The table lists the mean nearest-neighbour distance and minimum direct gap of 15 crystals of three elements, calculated with MS2 in VASP 6.6.1.

| crystal | structure | mean nearest-neighbour distance (Å) | minimum direct gap (eV) |
|---|---|---|---|
| CsPbCl3 | cubic perovskite | 3.07 | 2.22 |
| CdPbSe2 | P-4m2 | 2.74 | 1.29 |
| GaAlSb2 | P-4m2 | 2.65 | 0.81 |
| AlIn7As8 | Pmm2 | 2.59 | 0.24 |
| Cd3Hg2S5 | I-4m2 | 2.55 | 0.61 |
| Si3GeSn2 | Imm2 | 2.48 | 1.06 |
| ScInN2 | Pmmn | 2.26 | 2.24 |
| Mg2ZnN2 | P-3m1 | 2.11 | 0.95 |
| Li2ZrN2 | P-3m1 | 2.11 | 2.65 |
| ScAlN2 | Pmmn | 2.07 | 1.20 |
| SrSb2O6 | P-31m | 2.06 | 3.68 |
| LaAlO3 | cubic perovskite | 2.04 | 3.83 |
| ScAl2N3 | P3m1 | 1.92 | 3.19 |
| TiSiO4 | P2/c | 1.81 | 3.10 |
| Hf3Si3N8 | R3 | 1.80 | 2.99 |

No crystal in the table exceeds LaAlO3 in minimum direct gap (3.83 eV), and none falls below AlIn7As8 (0.24 eV). The table shows a broad inverse relation between minimum direct gap and mean nearest-neighbour distance: a larger minimum direct gap usually accompanies a smaller mean nearest-neighbour distance.

An exception is CsPbCl3: its minimum direct gap is larger than that of Cd3Hg2S5 (2.22 eV against 0.61 eV), yet its mean nearest-neighbour distance is larger (3.07 Å against 2.55 Å). CsPbCl3 and ScInN2 have almost the same minimum direct gap (2.22 eV and 2.24 eV) but clearly different mean nearest-neighbour distance (3.07 Å and 2.26 Å). Crystals that contain oxygen (3 in the table) average 3.54 eV in minimum direct gap, against 1.62 eV for the others.